### Overview of the formation energies of crystals that contain zirconium

I computed the formation energies of 10 crystals that contain zirconium at the BLYP level with VASP, and the table below summarizes the values. The mean atomic mass follows from the formula alone and is not a result of the calculations.

| crystal | mean atomic mass (u) | formation energy (eV/atom) |
|---|---|---|
| ZrNbIr2 (Amm2) | 142.1 | -0.79 |
| ZrNbNi2 (Pm) | 75.4 | -0.32 |
| Zr3Hf3N8 (R-3m) | 65.8 | -1.67 |
| Zr3TaC4 (Cmmm) | 62.8 | -0.95 |
| Zr3HfC4 (P4/mmm) | 62.5 | -1.02 |
| Zr2TiSi2 (P4/mbm) | 57.3 | -0.67 |
| Zr2CN (R3m) | 52.1 | -1.07 |
| Zr3VC4 (Cmmm) | 46.6 | -0.78 |
| ZrSiC2 (R3m) | 35.8 | -0.13 |
| Zr3Si3N8 (R-3m) | 33.6 | -0.88 |

The mean atomic masses show no clear dependence on the formation energies in this table. Of the crystals in the table, 3 contain nitrogen. Their mean formation energy is -1.21 eV/atom, while that of the others is -0.67 eV/atom.